# Minimum optical phonon frequency, bulk modulus, formation energy and maximum zone-centre phonon frequency without LO shift of crystals of space group Pmm2

The table lists minimum optical phonon frequency, bulk modulus, formation energy and maximum zone-centre phonon frequency without LO shift for 12 crystals of space group Pmm2, all calculated with SevenNet-0+D3(BJ) in SevenNet.

| crystal | min. optical phonon at Γ (cm⁻¹) | bulk modulus (GPa) | formation energy (eV/atom) | max. phonon at Γ, no LO shift (cm⁻¹) |
|---|---|---|---|---|
| In2BrClO2 | 40 | 26.9 | -1.48 | 544 |
| Ti2IBrN2 | 40 | 41.4 | -1.48 | 499 |
| Ti2BrN2Cl | 59 | 43.8 | -1.63 | 535 |
| NaYSO | 88 | 44.0 | -2.15 | 445 |
| Ti2BrN2F | 61 | 56.1 | -1.89 | 551 |
| Ga4SbAsP2 | 57 | 70.0 | -0.28 | 332 |
| WMo3S8 | 30 | 71.6 | -1.03 | 419 |
| Zr2SeO3 | 54 | 77.8 | -2.71 | 749 |
| YAgSO | 77 | 79.4 | -1.67 | 363 |
| NbAlPb2O6 | 38 | 136.3 | -2.18 | 679 |
| Sr2ZrHfO6 | 44 | 155.6 | -3.40 | 784 |
| NaLiTa2O6 | 69 | 167.2 | -2.70 | 865 |

Crystals with a higher formation energy mostly have a lower maximum zone-centre phonon frequency without LO shift, though not without exceptions. In2BrClO2 runs against this: its formation energy is higher than that of NaYSO (-1.48 eV/atom against -2.15 eV/atom), yet its maximum zone-centre phonon frequency without LO shift, 544 cm⁻¹, is higher than the 445 cm⁻¹ of NaYSO.

Ti2IBrN2 and YAgSO also go against the tendency. The formation energy of Ti2IBrN2 is higher, -1.48 eV/atom compared with -1.67 eV/atom, but the maximum zone-centre phonon frequency without LO shift of Ti2IBrN2 is higher, 499 cm⁻¹ compared with 363 cm⁻¹. On average, the maximum zone-centre phonon frequency without LO shift is 409 cm⁻¹ for the 3 crystals that contain sulfur and 615 cm⁻¹ for the others.